## Crystals that contain oxygen: elastic constant C44, band gap and elastic constant C11

We report calculated elastic constant C44, band gap and elastic constant C11 for 11 crystals that contain oxygen. Calculations used LDA in GPAW. The mean atomic mass is not a calculated quantity. It follows directly from the chemical formula.

| crystal | structure | C44 (GPa) | mean atomic mass (u) | band gap (eV) | C11 (GPa) |
|---|---|---|---|---|---|
| Ba2ZrSnO6 | Fm-3m | 97.0 | 58.1 | 4.4 | 322 |
| K2O | antifluorite | 11.4 | 31.4 | 2.0 | 75 |
| KLaO2 | R-3m | 28.8 | 52.5 | 3.6 | 178 |
| KYO2 | R-3m | 41.9 | 40.0 | 3.9 | 221 |
| Mg3CdO4 | Pm-3m | 103.7 | 31.2 | 1.2 | 282 |
| Mg3ZnO4 | Pm-3m | 135.2 | 25.3 | 2.5 | 314 |
| SbAsO4 | I4_1/a | 1.0 | 43.4 | 2.1 | 219 |
| CaO | rock salt | 79.3 | 28.0 | 3.5 | 259 |
| InAsO4 | I4_1/a | 41.4 | 42.3 | 1.7 | 325 |
| GaCuO2 | R-3m | 29.9 | 41.3 | 1.0 | 276 |
| AlInO3 | R32 | 89.0 | 38.0 | 2.7 | 382 |

Mg3ZnO4 has the highest elastic constant C44 in the table (135.2 GPa), and SbAsO4 has the lowest elastic constant C44 (1.0 GPa). The data show a general trend of elastic constant C11 rising with elastic constant C44.

Compared with InAsO4, Mg3CdO4 has a higher elastic constant C44 (103.7 GPa against 41.4 GPa), while its elastic constant C11 is lower (282 GPa against 325 GPa). For the subset of 3 crystals that contain potassium, the mean elastic constant C44 is 27.4 GPa. For the remaining crystals it is 72.1 GPa.

Band gaps calculated with LDA are typically smaller than measured values.